# Computed minimum direct gaps of selected crystals that contain lanthanum

Calculations with PBE in SIESTA supplied the minimum direct gaps shown below for 11 crystals that contain lanthanum. The calculations start from structures relaxed beforehand with PBEsol. The column of mean atomic mass is fixed by the formula of each crystal and is not a computed result.

| crystal | structure | minimum direct gap (eV) | mean atomic mass (u) |
|---|---|---|---|
| LaNb2AgO7 | I-4m2 | 0.92 | 49.5 |
| LaTa2AgO7 | I-4m2 | 1.18 | 65.5 |
| La4GaAgO8 | C2/m | 1.64 | 61.5 |
| LaTaSn2O6 | C2/m | 1.94 | 65.3 |
| NaLaS2 | I4_1/amd | 2.32 | 56.5 |
| LaAl2BiO6 | P-3m1 | 2.56 | 49.8 |
| La2Ti2O7 | Fd-3m | 2.91 | 44.1 |
| LaAlH6 | R-3m | 3.08 | 21.5 |
| LaTaSi2O8 | I-4m2 | 3.20 | 42.0 |
| LaNbO4 | P2_1 | 3.48 | 49.3 |
| LaNbO4 | C2/c | 3.75 | 49.3 |

As a rule, though not without exceptions, the crystals whose minimum direct gap is larger have the lower mean atomic mass. Compared with LaNb2AgO7, LaTaSn2O6 has the larger minimum direct gap (1.94 eV against 0.92 eV) and yet the higher mean atomic mass (65.3 u against 49.5 u). A further exception is found in LaNbO4 (C2/c) and LaAlH6. Although the minimum direct gap of LaNbO4 (C2/c) is larger, at 3.75 eV compared with 3.08 eV, its mean atomic mass (49.3 u) is higher than that of LaAlH6 (21.5 u).